For 13 point defects in crystals that contain nickel, the table gives the distance to the site's neighbours, substitution energy and change in volume per atom as calculated with r2SCAN in VASP.

```
crystal      crystal structure                      defect  mean distance to neighbours (Å)  substitution energy (eV)  change in volume (%)
NiSi2                 fluorite  Be-doped, cell of 24 atoms                            2.332                      2.26                   0.5
NiPdSi                   P-62m  Zn-doped, cell of 27 atoms                            2.438                      1.82                   0.9
NiF2                    rutile  Cu-doped, cell of 24 atoms                            2.026                      1.44                   0.0
Ni4Pd3SiGe4               I4mm  Co-doped, cell of 24 atoms                            2.632                      1.27                  -1.6
YNbNi2Sn2                  R3m  Ca-doped, cell of 24 atoms                            3.012                      1.21                   0.6
CoNi3Si8                I4/mmm  As-doped, cell of 24 atoms                            2.371                      1.21                   2.1
Ni2Ge                 P6_3/mmc  Au-doped, cell of 36 atoms                            2.681                      1.18                   2.2
HfNi2Si2                I4/mmm  Al-doped, cell of 25 atoms                            2.402                      1.01                   1.3
In2Ni3Se2                 R-3m  Te-doped, cell of 28 atoms                            2.420                      0.85                   1.5
Co2NiS4                 spinel  In-doped, cell of 28 atoms                            2.411                      0.26                   5.0
NiRuGe2                 Pmn2_1  Pt-doped, cell of 32 atoms                            2.520                      0.01                   1.1
NiAs2                     Pnnm  Pd-doped, cell of 24 atoms                            2.482                     -0.04                   2.1
CoNiPdSi6                 P3m1  Ru-doped, cell of 36 atoms                            2.413                     -0.16                   1.3
```

Of all crystals in the table, Ca-doped YNbNi2Sn2 has the largest distance to the site's neighbours (3.012 Å) and Cu-doped NiF2 the smallest (2.026 Å). We find no clear link between substitution energy and distance to the site's neighbours in these data.